Calculations with PBEsol in VASP were made for 17 crystals of space group Cm that contain phosphorus, and the formation energy and volume per atom obtained from them are listed below.

| crystal | formation energy (eV/atom) | volume per atom (Å³) |
|---|---|---|
| In4Sb3P | -0.06 | 32.1 |
| AlIn4BAs5P | -0.08 | 24.0 |
| Al3Sb3As4P2 | -0.12 | 23.7 |
| In2CdSnAsP3 | -0.14 | 25.9 |
| GaIn5As5P | -0.20 | 26.8 |
| Al2InBP4 | -0.21 | 19.1 |
| AlGa3In2As3P3 | -0.30 | 23.0 |
| Al3In3As4P2 | -0.32 | 24.5 |
| Al3Ga2In3P7N | -0.33 | 20.6 |
| Ga5As2P3 | -0.36 | 21.1 |
| Al2Ga5InP8 | -0.40 | 20.8 |
| Ca2AsP5 | -0.64 | 19.8 |
| Ba3Pd6SbAs2P3 | -0.78 | 21.4 |
| TaNbP4 | -0.78 | 15.6 |
| TaVWP3 | -0.80 | 14.3 |
| TaV3P4 | -0.93 | 13.6 |
| Ta2Nb2AsP3 | -0.96 | 15.9 |

As a tendency, the formation energy increased along with the volume per atom across the table. This did not hold for Ba3Pd6SbAs2P3 and Al2InBP4. The volume per atom of Ba3Pd6SbAs2P3 was larger (21.4 Å³ against 19.1 Å³), while its formation energy was lower (-0.78 eV/atom against -0.21 eV/atom). Whether every one of these crystals could be made was not settled by such calculations. Some were known only on paper.